## Calculated values of maximum atomic spin moment and formation energy across crystals that contain nickel

What follows is a table of maximum atomic spin moment and formation energy for 8 crystals that contain nickel, computed with SIESTA 5.4.2 at the PBEsol level. The mean atomic mass in the table is not a result of the calculations but follows directly from the chemical formula. Not every crystal here is known to be makeable, since calculations of this kind do not settle that question, and some exist only on paper.

<table>
<tr><th>crystal</th><th>structure</th><th>max. spin moment of an atom (μB)</th><th>formation energy (eV/atom)</th><th>mean atomic mass (u)</th></tr>
<tr><td>Co2Ni2SiGe</td><td>P3m1</td><td>0.0</td><td>−0.3668</td><td>56.0</td></tr>
<tr><td>Fe3NiAs2</td><td>Pmn2_1</td><td>1.9</td><td>−0.0782</td><td>62.7</td></tr>
<tr><td>FeCoNiPt</td><td>Pmm2</td><td>2.8</td><td>−0.0666</td><td>92.1</td></tr>
<tr><td>MnFe3Ni8</td><td>C2/m</td><td>2.7</td><td>−0.0427</td><td>57.7</td></tr>
<tr><td>Mn3Co2NiSi6</td><td>Cmmm</td><td>1.2</td><td>−0.3836</td><td>42.5</td></tr>
<tr><td>Li2Ni3SbO8</td><td>R-3m</td><td>0.7</td><td>−1.2761</td><td>31.4</td></tr>
<tr><td>Fe3Ni2</td><td>Fmmm</td><td>2.5</td><td>0.0135</td><td>57.0</td></tr>
<tr><td>MnFe2Ni7Pd2</td><td>P4mm</td><td>3.4</td><td>−0.0810</td><td>65.9</td></tr>
</table>

Across the table, crystals with a larger maximum atomic spin moment tend to have a higher mean atomic mass as well, although the trend is not strict. Set against Fe3NiAs2, MnFe3Ni8 breaks the pattern: with 2.7 μB its maximum atomic spin moment is larger than the 1.9 μB of Fe3NiAs2, but with 57.7 u its mean atomic mass is lower than the 62.7 u of Fe3NiAs2.